Crystals of space group I-4m2: effective hole mass, density, effective electron mass and minimum direct gap

Calculated with PBE in VASP, the effective hole mass, density, effective electron mass and minimum direct gap of 11 crystals of space group I-4m2 are collected in the table below.

```
crystal	hole mass (mₑ)	density (g/cm³)	electron mass (mₑ)	minimum direct gap (eV)
TaSi2AsO8	0.6	5.62	0.850	2.229
AlGa2SbP2	0.1	4.11	0.082	0.444
YTaSi2O8	2.5	5.56	2.041	3.491
Sc2AlInN4	0.7	5.29	0.480	1.566
Mg5TeS4	0.6	2.50	0.259	1.920
Zn4HgS5	0.3	4.83	0.140	1.180
Ga2In3P5	0.1	4.40	0.060	0.720
Zn5Te3Se2	0.2	5.32	0.078	0.887
ScTaSi2O8	2.6	5.33	1.820	3.811
Si9Sn	0.2	2.84	0.298	0.299
Mg2HgTe2Se	0.2	4.97	0.091	0.722
```

Taken over the whole table, a higher density is mostly found together with a larger minimum direct gap. Compare Mg5TeS4 and Mg2HgTe2Se. Although the minimum direct gap of Mg5TeS4 is larger (1.920 eV against 0.722 eV), its density (2.50 g/cm³) is lower than the 4.97 g/cm³ of Mg2HgTe2Se.